The Young's modulus, elastic constant C44, Debye temperature and elastic constant C12 of crystals that contain vanadium as calculated

Listed here are the Young's modulus, elastic constant C44, Debye temperature and elastic constant C12 of 13 crystals that contain vanadium, each value calculated with PET-OMat-S in UPET.

```
crystal       structure  Young's modulus (GPa)  C44 (GPa)  elastic Debye temperature (K)  C12 (GPa)
Li3VS4            P-43m                  14.23        2.7                            209        2.8
CsV2P2           I4/mmm                  53.16       19.9                            260       46.7
V3CrTe6             R-3                  47.81       26.9                            191       44.1
BiVO4             P-4m2                 214.66       39.0                            476      188.4
La2V2O7           Fd-3m                 176.29       64.6                            484      121.9
TiVMnCo            P4mm                 205.91       68.6                            478      122.5
LaVBN            P4/nmm                 183.71       74.2                            464      151.6
V6CoRh             Pm-3                 244.11       75.7                            503      115.4
TaVCo2           P4/mmm                 179.58       82.5                            348      148.9
Nb2V2Si4As3P       I4mm                 257.78       93.2                            559       48.0
TiVN2            P4/mmm                 395.25      129.5                            826      223.9
VW2N3             P-6m2                 443.76      131.4                            566      186.2
V5CN4              I4/m                 371.56      139.1                            782      236.2
```

No crystal here has an elastic constant C12 above that of V5CN4 (236.2 GPa) or below that of Li3VS4 (2.8 GPa). Where the elastic constant C12 is higher, the Young's modulus tends to be higher too. I note LaVBN and Nb2V2Si4As3P as one departure from the rule. The elastic constant C12 of LaVBN (151.6 GPa) is higher than that of Nb2V2Si4As3P (48.0 GPa), and still its Young's modulus, 183.71 GPa, is lower than 257.78 GPa. The 4 crystals that contain nitrogen have a mean elastic constant C12 of 199.5 GPa, the others one of 93.2 GPa. In elastic constant C12, BiVO4 and VW2N3 are almost equal, at 188.4 GPa and 186.2 GPa. In Young's modulus they are not, at 214.66 GPa and 443.76 GPa.